# Films with (110) faces: work function and density of states near the Fermi level

What follows is a table of work function and density of states near the Fermi level for 12 films with (110) faces, all of it calculated with PBEsol in GPAW. The atomic positions and cells had been relaxed with r2SCAN before I ran these calculations.

```
crystal          crystal structure                    film  work function (eV)  DOS within 0.2 eV of the Fermi level (states/eV per atom)
Ta(110)                        bcc                  11.6 Å                4.85                                                       1.36
WAs(110)                    I4_1md                   3.5 Å                4.57                                                       1.03
RuO2(110)                   rutile                   6.3 Å                5.70                                                       0.79
TiNbGe4(110)                  F222                   8.6 Å                4.13                                                       0.71
HfTiSi2Ge2(110)               F222                   8.6 Å                4.14                                                       0.56
LiPd2Sn(110)               Heusler                   4.4 Å                4.11                                                       0.44
VO2(110)                  P4_2/mnm                   9.6 Å                5.48                                                       0.38
TaC(110)                 rock salt                  11.0 Å                4.16                                                       0.37
HfNbC2(110)                 P4/mmm                   4.5 Å                3.40                                                       0.33
Ag8Au(110)                  I4/mmm                  12.2 Å                4.37                                                       0.31
ScH2(110)                 fluorite                  10.0 Å                2.32                                                       0.27
Zr2Ta3C5(110)                    –  8 Å, Zr at the surface                3.21                                                       0.26
```

The work function and the density of states near the Fermi level largely move in step: the larger the one, the higher the other, as a rule. The rule does not hold for Ag8Au(110) compared with LiPd2Sn(110). Its work function is larger (4.37 eV versus 4.11 eV), but its density of states near the Fermi level is lower (0.31 states/eV per atom versus 0.44 states/eV per atom). The 3 crystals that contain carbon average 3.59 eV in work function. The remaining ones average 4.41 eV.